**Computed outward shift of the neighbours and maximum shift of a host atom of point defects in crystals that contain zinc**

I ran Stillinger-Weber calculations in LAMMPS 22 Jul 2025 for 17 point defects in crystals that contain zinc, and the table gives their outward shift of the neighbours and maximum shift of a host atom.

| crystal | crystal structure | defect | mean outward shift of neighbours (Å) | max. shift of a host atom (Å) |
|---|---|---|---|---|
| Zn4Te2SeS | P3m1 | Zn vacancy (next to 3 S and 1 Te), cell of 31 atoms | 0.21 | 0.29 |
| Zn4TeSeS2 | Pm | Zn-on-Te antisite, cell of 32 atoms | -0.07 | 0.11 |
| Zn2Hg2SeS3 | P3m1 | Zn-on-Hg antisite (next to 1 S and 3 Se), cell of 32 atoms | -0.12 | 0.15 |
| ZnCd4Te5 | R3m | Cd vacancy (site 4 of 4), cell of 29 atoms | -0.55 | 0.56 |
| Zn3CdSe2S2 | P3m1 | Zn vacancy (site 1 of 3), cell of 31 atoms | -0.23 | 0.33 |
| ZnCdSe2 | Pmc2_1 | Cd vacancy, cell of 31 atoms | -0.15 | 0.41 |
| Zn2Cd4Se3S3 | P3m1 | Se vacancy (next to 4 Cd), cell of 35 atoms | -0.09 | 0.12 |
| ZnCd3Se3S | R3m | Se vacancy, cell of 31 atoms | -0.01 | 0.09 |
| Zn3Hg3Te2Se3S | P31m | Hg-on-Zn antisite, cell of 36 atoms | 0.12 | 0.13 |
| ZnS | R3m | Zn vacancy (site 5 of 5), cell of 29 atoms | -0.32 | 0.33 |
| HgZnTe2 | P-4m2 | Zn vacancy, cell of 31 atoms | -0.44 | 0.46 |
| ZnCd5Se4S2 | P3m1 | Se-on-S antisite (site 2 of 2), cell of 36 atoms | 0.06 | 0.06 |
| CdZnS2 | Pm | Cd vacancy (site 3 of 3), cell of 23 atoms | -0.26 | 0.41 |
| Zn4Cd2Te3Se3 | P3m1 | Zn vacancy (site 2 of 4), cell of 35 atoms | -0.28 | 0.36 |
| Zn2TeSe | P-4m2 | Te-on-Se antisite, cell of 32 atoms | 0.13 | 0.13 |
| Zn3CdS4 | P3m1 | Cd-on-S antisite (site 1 of 4), cell of 32 atoms | 0.17 | 0.18 |
| ZnHg2TeS2 | Imm2 | Hg-on-Te antisite, cell of 30 atoms | 0.05 | 0.09 |

Where the maximum shift of a host atom is larger, the outward shift of the neighbours is mostly smaller. An exception to this is the Zn vacancy in Zn4Te2SeS. Its maximum shift of a host atom (0.29 Å) is larger than that of the Zn-on-Te antisite in Zn4TeSeS2 (0.11 Å), yet its outward shift of the neighbours (0.21 Å) is larger than the -0.07 Å of the Zn-on-Te antisite in Zn4TeSeS2. I split the table into the 12 crystals that contain sulfur and the others. The mean maximum shift of a host atom is 0.19 Å in the first group and 0.38 Å in the second.